# Quasiparticle mass enhancement and Sommerfeld coefficient across crystals that contain rhodium

We ran PBEsol+DMFT calculations in w2dynamics on 10 crystals that contain rhodium, and what you see in the table are the resulting quasiparticle mass enhancement and Sommerfeld coefficient. The structures weren't relaxed again. They had been relaxed with r2SCAN before. The calculations assume a paramagnet at 600 K.

```
crystal,mass enhancement,Sommerfeld coefficient γ (mJ/(K²·mol of atoms))
Co6NiRh (Pmm2),2.2,14.30
CrRh3 (Cu3Au type),2.9,9.06
PtRh (P4/nmm),1.2,4.41
V2CrRh5 (Amm2),1.5,3.70
V3Rh5 (Amm2),1.4,3.34
Rh2Ir (Immm),1.1,2.90
Au3Rh (Cu3Au type),1.3,2.38
Al2NiRh (Heusler),1.2,1.53
Ta3Rh (Pm-3n),1.0,1.11
Al3Rh (P6_3/mmc),1.0,0.42
```

The Sommerfeld coefficient spans from 0.42 mJ/(K²·mol of atoms) for Al3Rh up to 14.30 mJ/(K²·mol of atoms) for Co6NiRh. A crystal with a larger quasiparticle mass enhancement here usually also has a larger Sommerfeld coefficient, though it isn't a strict rule. If you compare V3Rh5 with PtRh, it goes against the trend. V3Rh5 has the larger quasiparticle mass enhancement (1.4 against 1.2), and still its Sommerfeld coefficient (3.34 mJ/(K²·mol of atoms)) is smaller than that of PtRh (4.41 mJ/(K²·mol of atoms)).